For 7 crystals that contain niobium, the formation energy, minimum direct gap and volume per atom were calculated with PBEsol using SIESTA 5.4.2 and are given below. Unlike the other columns, the mean atomic mass requires no calculation beyond the formula.

| crystal | structure | formation energy (eV/atom) | minimum direct gap (eV) | mean atomic mass (u) | volume per atom (Å³) |
|---|---|---|---|---|---|
| ScNbCo2Sb2 | R3m | −0.608 | 1.2 | 83.2 | 17.62 |
| NbBiO4 | Cmmm | −2.124 | 1.4 | 61.0 | 14.22 |
| NbSbS4 | I-4 | −0.435 | 0.6 | 57.2 | 27.81 |
| AgNbO3 | cubic perovskite | −2.009 | 1.5 | 49.8 | 12.32 |
| NaNbS3 | R3c | −1.028 | 0.8 | 42.4 | 21.07 |
| Na2TaNbO6 | Pmm2 | −2.717 | 2.0 | 41.6 | 12.32 |
| KNbO3 | R3m | −2.718 | 2.8 | 36.0 | 12.85 |

The minimum direct gap and the volume per atom tend to run in opposite directions: a larger minimum direct gap usually comes with a smaller volume per atom. KNbO3 does not follow this tendency: its minimum direct gap is larger than that of AgNbO3 (2.8 eV compared with 1.5 eV), yet its volume per atom is larger (12.85 Å³ compared with 12.32 Å³).